The table lists the density and volume per atom of 7 crystals that contain gold, calculated with r2SCAN in GPAW 26.7.0. The mean atomic mass is not a calculated result but follows directly from the chemical formula.

\begin{tabular}{lrrr}
\hline
crystal & density (g/cm³) & mean atomic mass (u) & volume per atom (Å³) \\
\hline
InAuSe2 (I4/mcm) & 8.302 & 117 & 23.487 \\
AuSb2 (fluorite) & 9.146 & 147 & 26.659 \\
InAuSb (P4/nmm) & 9.566 & 145 & 25.085 \\
AuSn2Pb2 (Ccc2) & 10.314 & 170 & 27.331 \\
ScAuSn (P6\_3/mmc) & 9.612 & 120 & 20.767 \\
Be5Au (F-43m) & 7.011 & 40 & 9.554 \\
NaAuH2S2 (Pm) & 4.520 & 48 & 17.518 \\
\hline
\end{tabular}

Crystals with a larger volume per atom tend to have a higher mean atomic mass as well. One departure from this trend concerns InAuSe2 and ScAuSn. Although the volume per atom of InAuSe2 is larger (23.487 Å³ versus 20.767 Å³), its mean atomic mass is lower (117 u versus 120 u). AuSn2Pb2 has the largest volume per atom in the table, at 27.331 Å³, and Be5Au the smallest, at 9.554 Å³.